The volume per atom, formation energy and density of 8 crystals of space group P4/mcc were computed at the MACE-MPA-0 level with MACE 0.3.16. The table below gives the results. Mean atomic masses were taken from the chemical formulas, not from the calculations.

| crystal | volume per atom (Å³) | formation energy (eV/atom) | density (g/cm³) | mean atomic mass (u) |
|---|---|---|---|---|
| Nb4FeSi | 16.3 | −0.320 | 7.7 | 76 |
| Nb4NiSi | 16.3 | −0.385 | 7.8 | 76 |
| TaI4 | 45.5 | −0.512 | 5.0 | 138 |
| TaCl4 | 28.4 | −1.342 | 3.8 | 65 |
| NbRuPb2O6 | 13.3 | −1.651 | 8.8 | 70 |
| Sr2TiSnO6 | 12.9 | −2.818 | 5.6 | 44 |
| Sr2HfTiO6 | 13.1 | −3.408 | 6.3 | 50 |
| Sr2ZrHfO6 | 14.2 | −3.471 | 6.3 | 54 |

- The volume per atom was largest for TaI4, with 45.5 Å³, and smallest for Sr2TiSnO6, with 12.9 Å³.
- Where the mean atomic mass was higher, the volume per atom was usually larger too.
- Nb4FeSi (mean atomic mass 76 u, volume per atom 16.3 Å³) and TaCl4 (mean atomic mass 65 u, volume per atom 28.4 Å³) did not fit: the crystal with the higher mean atomic mass had the smaller volume per atom.
- Averaged over the 4 crystals that contain oxygen, the volume per atom was 13.4 Å³, against 26.6 Å³ for the rest.